**Computed minimum direct gap, electron affinity and surface energy relative to the bulk and H2 across films that contain silicon**

For 8 films that contain silicon we calculated the minimum direct gap, electron affinity and surface energy relative to the bulk and H2 with PBEsol in GPAW, and the results are in the table below.

```
crystal       crystal structure              film  minimum direct gap (eV)  electron affinity (eV)  surface energy against bulk and H2 (J/m²)
SiC(11-20)             wurtzite   4.6 Å, H-capped                    3.525                    1.99                                      0.001
Si2Sn(11-20)               P3m1   4.1 Å, H-capped                    1.964                    3.04                                      0.193
Si3Sn(11-20)               P3m1   8.0 Å, H-capped                    1.864                    3.24                                      0.133
SiGe(001)                  C2/c   8.3 Å, H-capped                    1.351                    3.60                                      0.531
SiSn(100)                  Imm2   6.3 Å, H-capped                    1.305                    3.35                                      0.241
SiGe3(11-20)               P3m1  11.9 Å, H-capped                    1.062                    3.53                                      0.320
Si3Ge(100)                 C2/m  19.0 Å, H-capped                    0.735                    3.90                                      0.240
Si5C(100)                 I-4m2   5.4 Å, H-capped                    0.202                    3.90                                     −0.216
```

On the whole, the electron affinity and the minimum direct gap move in opposite directions: a larger electron affinity tends to come with a smaller minimum direct gap. The trend breaks for SiGe(001) and SiSn(100). SiGe(001) has an electron affinity of 3.60 eV and SiSn(100) one of 3.35 eV, yet the minimum direct gap is 1.351 eV for SiGe(001) and 1.305 eV for SiSn(100), so larger for SiGe(001). The 3 crystals that contain germanium have a mean electron affinity of 3.68 eV, the others one of 3.10 eV.